**Calculated densities of states near the Fermi level for crystals of two elements**

Calculated densities of states near the Fermi level for 10 crystals of two elements are tabulated here. Method: rSCAN, program: VASP. Geometries come from an earlier relaxation with LDA. The mean atomic mass is not a calculated result. It follows from the formula.

| crystal | structure | DOS within 0.2 eV of the Fermi level (states/eV per atom) | mean atomic mass (u) |
|---|---|---|---|
| Ge3C | P6_3mc | 0.15 | 57.48 |
| PtGe | Pnma | 0.22 | 133.86 |
| TiSi2 | Fddd | 0.34 | 34.68 |
| AuSn4 | Ccce | 0.37 | 134.36 |
| MoN | NiAs type | 0.44 | 54.98 |
| Na2Cl3 | R-3c | 0.72 | 30.47 |
| Ru9Re | P-6m2 | 0.76 | 109.58 |
| Au2Cl3 | R-3c | 0.85 | 100.06 |
| Pt5Mo | Cm | 0.91 | 178.56 |
| Mn4N | P-43m | 1.16 | 46.75 |

Across these entries the density of states near the Fermi level and the mean atomic mass vary without a clear pattern between them. Mn4N has the highest density of states near the Fermi level (1.16 states/eV per atom), Ge3C the lowest (0.15 states/eV per atom).